**Crystals that contain magnesium, band gap, effective electron mass and effective hole mass**

The following 14 crystals that contain magnesium are listed with their band gap, effective electron mass and effective hole mass, as calculated in VASP with PBEsol+U. Unlike the other values, the mean atomic mass is not computed. It is derived from the formula.

```json
[
  {"crystal": "Mg2ZnHgTe3S (Cm)", "band gap (eV)": 1.0, "electron mass (mₑ)": 0.119, "mean atomic mass (u)": 91, "hole mass (mₑ)": 0.29},
  {"crystal": "MgZnAlCuTe4 (I-4)", "band gap (eV)": 1.6, "electron mass (mₑ)": 0.131, "mean atomic mass (u)": 86, "hole mass (mₑ)": 0.34},
  {"crystal": "Mg2AlCuTe4 (I-42m)", "band gap (eV)": 1.7, "electron mass (mₑ)": 0.148, "mean atomic mass (u)": 81, "hole mass (mₑ)": 0.33},
  {"crystal": "Mg2ZnHgTe2S2 (Fmm2)", "band gap (eV)": 1.0, "electron mass (mₑ)": 0.137, "mean atomic mass (u)": 79, "hole mass (mₑ)": 0.28},
  {"crystal": "MgMnTeSe (Pmm2)", "band gap (eV)": 1.2, "electron mass (mₑ)": 0.146, "mean atomic mass (u)": 71, "hole mass (mₑ)": 0.33},
  {"crystal": "SrCaMg4Sb4 (P2/m)", "band gap (eV)": 0.7, "electron mass (mₑ)": 0.285, "mean atomic mass (u)": 71, "hole mass (mₑ)": 0.20},
  {"crystal": "MgCr4CdSe8 (F-43m)", "band gap (eV)": 0.4, "electron mass (mₑ)": 0.444, "mean atomic mass (u)": 70, "hole mass (mₑ)": 0.47},
  {"crystal": "Mg2ZnHgTeS3 (Cm)", "band gap (eV)": 1.3, "electron mass (mₑ)": 0.162, "mean atomic mass (u)": 67, "hole mass (mₑ)": 0.37},
  {"crystal": "Mg4CdSe4S (Imm2)", "band gap (eV)": 2.0, "electron mass (mₑ)": 0.185, "mean atomic mass (u)": 56, "hole mass (mₑ)": 0.52},
  {"crystal": "Mg2ZnHgS4 (I-42m)", "band gap (eV)": 1.8, "electron mass (mₑ)": 0.194, "mean atomic mass (u)": 55, "hole mass (mₑ)": 0.46},
  {"crystal": "MgZnSiGeP4 (I-4)", "band gap (eV)": 1.2, "electron mass (mₑ)": 0.434, "mean atomic mass (u)": 39, "hole mass (mₑ)": 0.37},
  {"crystal": "Mg3Sn2O5 (I4/mmm)", "band gap (eV)": 1.0, "electron mass (mₑ)": 0.272, "mean atomic mass (u)": 39, "hole mass (mₑ)": 0.86},
  {"crystal": "Mg2SiGeP4 (I-4)", "band gap (eV)": 1.3, "electron mass (mₑ)": 0.394, "mean atomic mass (u)": 34, "hole mass (mₑ)": 0.34},
  {"crystal": "MgAs2O6 (C2/m)", "band gap (eV)": 2.3, "electron mass (mₑ)": 0.420, "mean atomic mass (u)": 30, "hole mass (mₑ)": 3.03}
]
```

The effective hole mass of MgAs2O6, 3.03 mₑ, is the largest in the table. That of SrCaMg4Sb4, 0.20 mₑ, is the smallest. Effective hole mass and mean atomic mass tend to move in opposite directions: where effective hole mass is larger, mean atomic mass is mostly lower. MgCr4CdSe8 and Mg2SiGeP4 depart from this. The effective hole mass of MgCr4CdSe8 is larger (0.47 mₑ against 0.34 mₑ), but its mean atomic mass is higher (70 u against 34 u).